**Calculated maximum atomic spin moments of crystals that contain oxygen**

Using VASP 6.6.1 at the r2SCAN level, we have calculated the maximum atomic spin moments of 9 crystals that contain oxygen. The results are collected in the table below. Prior to these calculations, all structures were relaxed using PBE+U. The mean atomic mass requires no calculation, as it is fixed by the chemical formula.

```
crystal,mean atomic mass (u),max. spin moment of an atom (μB)
Na5VO4 (Pmmn),23,1.76
VAlW2O8 (P2/c),48,1.89
CaV4O7 (C2/c),30,1.92
CoTeO4 (P2_1/c),42,2.69
HfMn9O20 (C2/m),33,2.92
TiMnO3F2 (P2_1/m),27,3.51
Fe2PtO4 (Imma),53,3.69
La4Fe2NiO10 (I4/mmm),52,4.04
Ta2VFeO8 (Imm2),50,4.11
```

In broad terms, the maximum atomic spin moment tends to be larger where the mean atomic mass is higher. Comparing VAlW2O8 with TiMnO3F2 illustrates a departure from the trend. With a mean atomic mass of 48 u against 27 u, VAlW2O8 might be expected to follow the pattern, yet its maximum atomic spin moment of 1.89 μB is smaller than the 3.51 μB found for TiMnO3F2. Likewise, Fe2PtO4 exceeds Ta2VFeO8 in mean atomic mass, with a higher value of 53 u against 50 u, whilst its maximum atomic spin moment of 3.69 μB is smaller than the 4.11 μB obtained for Ta2VFeO8. Values of the maximum atomic spin moment range from 1.76 μB for Na5VO4 to 4.11 μB for Ta2VFeO8.